Computed density and shortest interatomic distance for crystals that contain tellurium

Each row is one of 8 crystals that contain tellurium, and the columns give its density and shortest interatomic distance as calculated with LDA using the unnamed code.

```
crystal     structure  density (g/cm³)  shortest distance (Å)
PbTe        rock salt              8.6                   3.19
SnTe        rock salt              6.8                   3.12
AgInTe2  chalcopyrite              6.2                   2.71
MgTe      zinc blende              3.9                   2.76
MgTe         wurtzite              3.9                   2.76
HgTe      zinc blende              8.2                   2.79
CdTe      zinc blende              6.1                   2.77
BeTe      zinc blende              5.3                   2.40
```

There is a clear tendency in the table. Crystals whose density is higher usually have a shortest interatomic distance that is larger. One pair that goes against it is AgInTe2 (density 6.2 g/cm³, shortest interatomic distance 2.71 Å) and MgTe (zinc blende) (density 3.9 g/cm³, shortest interatomic distance 2.76 Å). AgInTe2 has the higher density, yet its shortest interatomic distance is smaller.